**Ionisation energy, band gap and electron affinity of films that contain lead, a worked exercise**

Here 8 films that contain lead are set out with their ionisation energy, band gap and electron affinity. None of these figures is measured: each was computed with PBEsol in CP2K. All geometries were taken from earlier relaxations with r2SCAN.

```
crystal           crystal structure    film  ionisation energy (eV)  band gap (eV)  electron affinity (eV)
CdPb4Te5(110)                  I4/m   7.1 Å                   4.336          0.887                     3.4
SnPbTeSe(11-20)                 R3m   8.8 Å                   4.582          0.811                     3.8
Ba2SnPbO6(100)                 I4/m   8.9 Å                   5.995          0.316                     5.7
Pb6Te5Se(10-10)               P-3m1   7.8 Å                   4.726          0.575                     4.2
SnPb2Se3(11-20)               P-3m1   8.6 Å                   4.451          0.774                     3.7
LiGaPb2O6(10-10)              P-31m  14.0 Å                   6.144          0.151                     6.0
Mg3SnPb2Se6(010)               C2/m  12.4 Å                   4.286          0.743                     3.5
TlPbI3(110)                    Cmcm   8.7 Å                   5.951          2.424                     3.5
```

The electron affinity and the band gap broadly move in opposite directions: the crystals with a larger electron affinity are, for the most part, those with a smaller band gap. This does not hold for every pair. Although the electron affinity of SnPbTeSe(11-20) (3.8 eV) is larger than that of Mg3SnPb2Se6(010) (3.5 eV), the band gap of SnPbTeSe(11-20) is larger: 0.811 eV against 0.743 eV. The band gap is largest for TlPbI3(110) (2.424 eV) and smallest for LiGaPb2O6(10-10) (0.151 eV).